## Table of Fermi velocity and density of states near the Fermi level for crystals that contain aluminium

Below you find the Fermi velocity and density of states near the Fermi level for 13 crystals that contain aluminium. The numbers are calculated values. We used PBEsol in GPAW. We did not relax the structures with the same method. That step was done with PBE. No calculation is behind the mean atomic mass. You can read it off the formula.

| crystal | mean Fermi velocity (×10⁵ m/s) | mean atomic mass (u) | DOS within 0.2 eV of the Fermi level (states/eV per atom) |
|---|---|---|---|
| TaAl (Cmmm) | 5.629 | 104 | 0.4 |
| Al2PtRh (P4/mmm) | 6.018 | 88 | 0.4 |
| AlCoCuPt (P4mm) | 2.576 | 86 | 0.8 |
| TaAlCoCu (P4mm) | 3.495 | 83 | 0.7 |
| AlGaBiN (Pmm2) | 6.442 | 80 | 0.4 |
| AlMo (Cmmm) | 6.497 | 61 | 0.6 |
| AlGaSbN (Pmm2) | 7.163 | 58 | 0.3 |
| Ti2AlRh (P4/mmm) | 2.828 | 56 | 1.1 |
| Al2Cd (I4/mmm) | 13.429 | 55 | 0.4 |
| Ti2AlGa (P4/mmm) | 3.491 | 48 | 0.8 |
| Al2NiCu (P4/mmm) | 8.820 | 44 | 0.2 |
| AlCo (R-3m) | 3.313 | 43 | 0.9 |
| TiAl2Cu (Imm2) | 3.284 | 41 | 0.9 |

The Fermi velocity spans a range from 2.576 ×10⁵ m/s for AlCoCuPt to 13.429 ×10⁵ m/s for Al2Cd. Compare the density of states near the Fermi level with the Fermi velocity. On the whole, a higher density of states near the Fermi level comes with a lower Fermi velocity. AlMo and TaAl break the pattern. AlMo has the higher density of states near the Fermi level, at 0.6 states/eV per atom against 0.4 states/eV per atom. Its Fermi velocity, 6.497 ×10⁵ m/s, is higher than the 5.629 ×10⁵ m/s of TaAl. Also look at Al2Cd and AlGaSbN. With 0.4 states/eV per atom, Al2Cd has a higher density of states near the Fermi level than AlGaSbN, which has 0.3 states/eV per atom. The Fermi velocity does not follow. It is 13.429 ×10⁵ m/s for Al2Cd and 7.163 ×10⁵ m/s for AlGaSbN. So the Fermi velocity of Al2Cd is higher. Among the crystals that contain cobalt, 3 in all, the mean Fermi velocity is 3.128 ×10⁵ m/s. Among the others it is 6.360 ×10⁵ m/s.

Some of these crystals exist only on paper. Calculations of this kind cannot show which of them can be made.